## Substitution energy, change in volume per atom and distance to the site's neighbours of point defects in crystals that contain germanium

The substitution energy, change in volume per atom and distance to the site's neighbours of 10 point defects in crystals that contain germanium were calculated with PBEsol. The program was GPAW. The results are in the table.

```json
[
  {"crystal": "Si4GeC3", "crystal structure": "P-43m", "defect": "N-doped, cell of 32 atoms", "substitution energy (eV)": -4.71, "change in volume (%)": -5.727, "mean distance to neighbours (Å)": 1.93},
  {"crystal": "Si4GeC", "crystal structure": "P3m1", "defect": "Sb-doped, cell of 24 atoms", "substitution energy (eV)": 0.63, "change in volume (%)": 2.297, "mean distance to neighbours (Å)": 2.41},
  {"crystal": "Si3Ge5", "crystal structure": "Pmm2", "defect": "Ga-doped, cell of 32 atoms", "substitution energy (eV)": 0.15, "change in volume (%)": 0.009, "mean distance to neighbours (Å)": 2.43},
  {"crystal": "Ge", "crystal structure": "Ia-3", "defect": "As-doped, cell of 32 atoms", "substitution energy (eV)": 0.26, "change in volume (%)": 0.430, "mean distance to neighbours (Å)": 2.53},
  {"crystal": "Si5Ge3", "crystal structure": "Cm", "defect": "In-doped, cell of 32 atoms", "substitution energy (eV)": 1.26, "change in volume (%)": 1.744, "mean distance to neighbours (Å)": 2.54},
  {"crystal": "Si3Ge4Sn", "crystal structure": "Pmm2", "defect": "As-doped, cell of 32 atoms", "substitution energy (eV)": 0.37, "change in volume (%)": 0.140, "mean distance to neighbours (Å)": 2.54},
  {"crystal": "WSiGe", "crystal structure": "I4mm", "defect": "Ga-doped, cell of 27 atoms", "substitution energy (eV)": -0.11, "change in volume (%)": 0.063, "mean distance to neighbours (Å)": 2.67},
  {"crystal": "SiGe4Sn3", "crystal structure": "P3m1", "defect": "Sb-doped, cell of 32 atoms", "substitution energy (eV)": 0.01, "change in volume (%)": 2.054, "mean distance to neighbours (Å)": 2.73},
  {"crystal": "CsGeBr3", "crystal structure": "R3m", "defect": "Ga-doped, cell of 35 atoms", "substitution energy (eV)": -0.02, "change in volume (%)": -1.446, "mean distance to neighbours (Å)": 2.74},
  {"crystal": "Ti2SiGe", "crystal structure": "Pmmm", "defect": "In-doped, cell of 32 atoms", "substitution energy (eV)": 1.16, "change in volume (%)": 1.088, "mean distance to neighbours (Å)": 2.82}
]
```

There is a trend. A higher substitution energy tends to go with a larger change in volume per atom. The trend has exceptions. One is As-doped Si3Ge4Sn. Its substitution energy is 0.37 eV, above the 0.01 eV of Sb-doped SiGe4Sn3. But its change in volume per atom, 0.140 %, is smaller than the 2.054 % of Sb-doped SiGe4Sn3. In-doped Si5Ge3 and Sb-doped Si4GeC give a second exception. In-doped Si5Ge3 has the higher substitution energy, 1.26 eV against 0.63 eV. Yet its change in volume per atom is smaller, at 1.744 % against 2.297 % for Sb-doped Si4GeC. The substitution energy ranges from −4.71 eV for N-doped Si4GeC3 to 1.26 eV for In-doped Si5Ge3.

The defect energies are for neutral defects. Atoms that are added or removed are exchanged with the pure elements.